Here we compare 14 crystals that contain mercury in terms of their Debye temperature and elastic constant C44. The values were computed with PET-OMat-S, using UPET 0.3.1. The mean atomic mass is not a result of the calculations. It follows directly from the chemical formula. It should be kept in mind that some of these crystals exist only on paper. The calculations do not show whether each of them can actually be made.

| crystal | elastic Debye temperature (K) | mean atomic mass (u) | C44 (GPa) |
|---|---|---|---|
| Al3Ni12Hg (P4/mmm) | 419 | 62 | 101.5 |
| Zn2HgS3 (I-4m2) | 263 | 71 | 36.7 |
| Cd2HgSe2S (I-4m2) | 177 | 103 | 22.7 |
| Ga2HgTe4 (I-4) | 164 | 121 | 21.4 |
| Zn5Hg2Te6S (R3m) | 180 | 109 | 15.9 |
| Hg4Te2SeS (P4/mmm) | 158 | 146 | 15.8 |
| HgS (P6_3mc) | 170 | 116 | 14.3 |
| Cd5HgSe4S2 (P3m1) | 183 | 95 | 13.9 |
| Cd4Hg2Se3S3 (P3m1) | 179 | 99 | 13.6 |
| Hg7Te5Se2 (R3m) | 141 | 157 | 12.4 |
| Cd4HgTe4Se (R3m) | 156 | 124 | 12.0 |
| Hg4Te2SeS (P3m1) | 140 | 146 | 11.8 |
| CaHgSn2 (P4/mmm) | 158 | 120 | 9.8 |
| Ni4HgGe (P-6m2) | 197 | 85 | 8.5 |

- Crystals with a higher mean atomic mass mostly show a lower Debye temperature, even if a few do not follow this pattern.
- The tendency breaks down for Hg4Te2SeS (P4/mmm) and Cd4HgTe4Se: Hg4Te2SeS (P4/mmm) has the higher mean atomic mass of the two (146 u against 124 u), yet its Debye temperature (158 K) is higher than that of Cd4HgTe4Se (156 K).
- The Debye temperature spans a range from 140 K for Hg4Te2SeS (P3m1) to 419 K for Al3Ni12Hg.